**Point defects in crystals that contain mercury: calculated change in volume per atom, density of states near the Fermi level and distance to the site's neighbours**

We calculated the change in volume per atom, density of states near the Fermi level and distance to the site's neighbours for 7 point defects in crystals that contain mercury and collected the results in the table below. The method was PBE, and the program was Quantum ESPRESSO 7.5.

```
crystal,crystal structure,defect,change in volume (%),DOS within 0.4 eV of the Fermi level (states/eV per atom),mean distance to neighbours (Å)
HgPd,P4/mmm,"Ga-doped, cell of 32 atoms",-0.9,0.34,2.87
BaHg,CsCl type,"Zn-doped, cell of 32 atoms",-0.4,0.80,3.62
NaLiHg,P-6m2,"Ag-doped, cell of 36 atoms",-0.2,0.45,2.94
Ag5Hg,P3m1,10% Au,-0.1,0.27,2.96
Hg5Te4S,R3m,25% Cl,0.4,0.25,2.89
HgPt2Se3,P-3m1,25% Sb,0.9,0.22,3.01
SrHg2Si2,Imm2,"25% Al, −1.2% biaxial strain in the (001) plane",1.3,0.31,2.63
```

The change in volume per atom was largest for SrHg2Si2 with 25% Al at 1.3 % and smallest for Ga-doped HgPd at -0.9 %. Next we compared the density of states near the Fermi level with the change in volume per atom. Crystals with a higher density of states near the Fermi level mostly had a smaller change in volume per atom, though not in every case. The trend did not hold for every pair. SrHg2Si2 with 25% Al had the higher density of states near the Fermi level (0.31 states/eV per atom against 0.25 states/eV per atom), yet its change in volume per atom (1.3 %) was larger than that of Hg5Te4S with 25% Cl (0.4 %).